This table contains calculated band gaps for 10 crystals that contain tin. Method: TPSS. Program: VASP 6.6.1. Structures: relaxed with PBEsol prior to the calculations reported here. Unlike the other quantities, the mean atomic mass requires no calculation beyond the formula. These results do not indicate whether every crystal listed can be made. Some of them exist only on paper.

```json
[
  {"crystal": "SnSiO4 (C222_1)", "mean atomic mass (u)": 35.13, "band gap (eV)": 3.29},
  {"crystal": "SrTi2SnO6 (Fm-3m)", "mean atomic mass (u)": 39.81, "band gap (eV)": 1.44},
  {"crystal": "Ge3SnO8 (R-3)", "mean atomic mass (u)": 38.72, "band gap (eV)": 1.33},
  {"crystal": "SnS2 (Fd-3m)", "mean atomic mass (u)": 60.94, "band gap (eV)": 1.30},
  {"crystal": "GeSn3O8 (P-4m2)", "mean atomic mass (u)": 46.40, "band gap (eV)": 1.19},
  {"crystal": "GeSnPb3C3 (R3m)", "mean atomic mass (u)": 106.12, "band gap (eV)": 0.00},
  {"crystal": "GeSn5 (Cm)", "mean atomic mass (u)": 111.03, "band gap (eV)": 0.00},
  {"crystal": "W3SnO8 (R-3)", "mean atomic mass (u)": 66.52, "band gap (eV)": 0.00},
  {"crystal": "CoNi2Sn6 (I4/mmm)", "mean atomic mass (u)": 98.73, "band gap (eV)": 0.00},
  {"crystal": "TaSi2SnC2 (P3m1)", "mean atomic mass (u)": 63.31, "band gap (eV)": 0.00}
]
```

Splitting the table into the 5 crystals that contain oxygen and the rest gives a mean band gap of 1.45 eV for the first group and 0.26 eV for the second. Crystals with a higher mean atomic mass tend to have a smaller band gap. The tendency does not hold in every case. Compare SrTi2SnO6 and Ge3SnO8: the former has the higher mean atomic mass (39.81 u against 38.72 u), but its band gap is larger (1.44 eV against 1.33 eV).